We calculate the maximum atomic spin moments of 8 crystals that contain selenium with PBE in FLEUR MaX-R8.1, and the following table reports the results. A relaxation with PBEsol precedes these calculations and fixes the crystal structures. The mean atomic mass does not come from the calculations. It follows directly from the formula.

| crystal | structure | mean atomic mass (u) | max. spin moment of an atom (μB) |
|---|---|---|---|
| Gd2TeSe | R-3m | 130 | 6.9 |
| MnHgTeSe | P3m1 | 116 | 4.3 |
| LiGdSe2 | R-3m | 81 | 6.9 |
| CrFeTeSe | P3m1 | 79 | 2.9 |
| Cr2CuSe4 | spinel | 69 | 2.7 |
| FeSe | R-3m | 67 | 2.8 |
| CrSe | NiAs type | 65 | 3.1 |
| Ti2FeSeS2 | C2 | 49 | 2.5 |

Averaged over the 3 crystals that contain iron, the maximum atomic spin moment is 2.7 μB. For the rest of the table it is 4.8 μB. As a rule, though not without exception, the crystals with the larger maximum atomic spin moment also show the higher mean atomic mass. CrSe and Cr2CuSe4 depart from the trend. With a maximum atomic spin moment of 3.1 μB, CrSe exceeds Cr2CuSe4 (2.7 μB), yet the mean atomic mass of CrSe, 65 u, is lower than that of Cr2CuSe4, 69 u. Not every crystal in this set is known to be makeable, since calculations of this kind do not decide the question. Some exist only on paper.